Data on density of states near the Fermi level, degree of spin polarisation near the Fermi level and maximum atomic spin moment for crystals of space group C2/m

Listed below are 8 crystals of space group C2/m with their density of states near the Fermi level, degree of spin polarisation near the Fermi level and maximum atomic spin moment, all calculated with PBEsol in FLEUR.

| crystal | DOS within 0.2 eV of the Fermi level (states/eV per atom) | degree of spin polarisation (%) | max. spin moment of an atom (μB) |
|---|---|---|---|
| NiPd | 1.55 | 72.3 | 0.81 |
| MnFe2Ni3 | 1.38 | 0.9 | 2.15 |
| Co5Ir | 1.38 | 34.7 | 1.81 |
| Fe3Ni | 1.28 | 1.3 | 2.40 |
| Fe3Ni2 | 1.16 | 40.7 | 2.51 |
| Fe2Ni5 | 1.04 | 66.4 | 2.58 |
| Mn3Ga2Fe3 | 0.92 | 1.9 | 1.94 |
| Mn2Cu3 | 0.75 | 25.0 | 3.01 |

In general, a larger maximum atomic spin moment goes with a lower density of states near the Fermi level in this table. For Fe3Ni (maximum atomic spin moment 2.40 μB, density of states near the Fermi level 1.28 states/eV per atom) and Mn3Ga2Fe3 (maximum atomic spin moment 1.94 μB, density of states near the Fermi level 0.92 states/eV per atom), the tendency fails: the larger maximum atomic spin moment belongs to Fe3Ni, yet its density of states near the Fermi level is higher.